Density of states near the Fermi level and defect formation energy across point defects in crystals that contain sodium

Below are density of states near the Fermi level and defect formation energy of 11 point defects in crystals that contain sodium, calculated with PBEsol using GPAW.

| crystal | crystal structure | defect | DOS within 0.4 eV of the Fermi level (states/eV per atom) | defect formation energy (eV) |
|---|---|---|---|---|
| NaZnSb | P4/nmm | Zn-on-Na antisite, −1.5% biaxial strain in the (001) plane, cell of 24 atoms | 0.190 | 1.803 |
| Na6GeSe | P-6m2 | Na vacancy (3-fold site), cell of 23 atoms | 0.222 | −0.363 |
| Na2HgSn | F-43m | Sn vacancy, cell of 31 atoms | 0.239 | 0.738 |
| NaZn13 | Fm-3c | Zn vacancy (10-fold site), cell of 27 atoms | 0.244 | 1.082 |
| NaPt3B | P6/mmm | B interstitial, cell of 31 atoms | 0.252 | −0.148 |
| NaGa4 | I4/mmm | Na vacancy, cell of 24 atoms | 0.261 | 0.583 |
| Na2Au | I4/mcm | Na vacancy, cell of 23 atoms | 0.312 | 0.750 |
| Na6TlBi | R-3m | Tl vacancy, cell of 31 atoms | 0.348 | 0.521 |
| NaBi3 | P6_3/mmc | Bi vacancy, cell of 23 atoms | 0.458 | 0.431 |
| Na2TiCuS4 | P-6m2 | Cu vacancy, cell of 31 atoms | 0.609 | 0.723 |
| NaFeAs | P4/nmm | Fe vacancy, cell of 23 atoms | 0.615 | 0.743 |

The defect formation energy ranges from −0.363 eV for the Na vacancy in Na6GeSe to 1.803 eV for the Zn-on-Na antisite in NaZnSb. I see no consistent link between the density of states near the Fermi level and the defect formation energy in these data. All defects are in the neutral state, with energies referenced to the pure elements as the source and sink of atoms.